## Elastic constant C44, elastic constant C11, density and elastic constant C13 for a set of crystals that contain zinc

For 13 crystals that contain zinc, the elastic constant C44, elastic constant C11, density and elastic constant C13 were calculated with PBEsol. The calculations were run in the unnamed code, and the results are collected in the table below.

```
crystal              C44 (GPa)  C11 (GPa)  density (g/cm³)  C13 (GPa)
ZnNiAg2 (P4/mmm)         78.00        188             9.95      119.1
Y3Zn2Au (P4/mmm)         43.43        110             7.50       55.5
ZnSnO3 (R3c)             71.02        314             6.84      122.3
ZnCdO2 (R3m)             16.84        151             6.32       94.5
MgZn2Hg2Te5 (I-4m2)      22.01         70             6.28       36.8
Y2ZnNiO6 (R-3)           37.34        277             6.24       94.7
MgZn2Cd3O6 (P31m)        20.56        141             5.88       94.5
Zn2Cd2Te3Se (P3m1)       13.96         66             5.75       31.0
Zn2TeSe (P-4m2)          34.71         98             5.59       45.5
Zn2CdSe3 (P6_3mc)        18.40         87             5.49       38.4
Zn2CdHgS4 (P3m1)         19.90         93             5.39       47.1
Zn5HgSe2S4 (P3m1)        24.35        107             5.31       44.3
ZnAl2Te4 (P-42m)         28.33         56             5.02       27.0
```

The density ranges from 5.02 g/cm³ for ZnAl2Te4 to 9.95 g/cm³ for ZnNiAg2. In general, the density rises with the elastic constant C13, though not in every case.

The tendency does not hold for Zn2CdHgS4 and MgZn2Hg2Te5. Of the two, Zn2CdHgS4 has the higher elastic constant C13, at 47.1 GPa compared with 36.8 GPa. Its density, however, is lower: 5.39 g/cm³ compared with 6.28 g/cm³. Y2ZnNiO6 and Y3Zn2Au likewise do not follow the tendency. With 94.7 GPa, Y2ZnNiO6 has a higher elastic constant C13 than Y3Zn2Au, which reaches 55.5 GPa. The density of Y2ZnNiO6 is nonetheless lower, at 6.24 g/cm³ against 7.50 g/cm³.